Listed here are 17 films that contain oxygen together with their band gap and electron affinity, each obtained from an RPBE calculation in SIESTA. The crystal structures had been relaxed with PBE before these calculations.

```
crystal         crystal structure    film  band gap (eV)  electron affinity (eV)
ZrO2(010)                  P2_1/c   5.2 Å           2.44                    1.04
SrZrO3(001)                  Pnma   8.7 Å           3.50                    1.78
YAlO3(11-20)                 R-3c   8.0 Å           3.97                    2.15
LiCuO(110)                 I4/mmm  18.1 Å           1.61                    2.21
Sc2TiSiO7(010)                 Cm  13.2 Å           3.70                    2.26
HfO2(001)                  P2_1/c  10.5 Å           4.36                    2.53
HfSiO4(001)                I4_1/a   7.9 Å           4.56                    2.63
LaGaO3(11-20)                R-3c   8.4 Å           2.68                    3.13
ScTaO4(001)                  P2/c   7.7 Å           3.00                    3.19
MgTi2O5(001)                 Cmcm  15.2 Å           2.14                    3.55
MoPbO4(001)                I4_1/a   9.2 Å           2.66                    4.23
Ge2N2O(010)                Cmc2_1   8.8 Å           1.64                    4.73
Ga2O3(11-20)                  R-3   5.1 Å           2.18                    4.77
NbVO5(010)                     Cm   7.5 Å           2.00                    4.81
SiO2(100)                  C222_1  13.1 Å           1.45                    4.96
Ag2CO3(001)                P2_1/m  15.0 Å           0.89                    4.99
SiGeN2O(010)                   Cm   4.5 Å           0.68                    5.38
```

Among these crystals, HfSiO4(001) has the largest band gap, at 4.56 eV, and SiGeN2O(010) the smallest, at 0.68 eV. Crystals with a larger band gap mostly have a smaller electron affinity.

Not every pair follows the pattern. For HfSiO4(001) and ZrO2(010), the band gaps are 4.56 eV and 2.44 eV, so HfSiO4(001) has the larger band gap, yet the electron affinities are 2.63 eV and 1.04 eV, and the electron affinity of HfSiO4(001) is the larger one. A similar band gap does not mean a similar electron affinity here: LiCuO(110) and Ge2N2O(010) have band gaps of 1.61 eV and 1.64 eV, but electron affinities of 2.21 eV and 4.73 eV.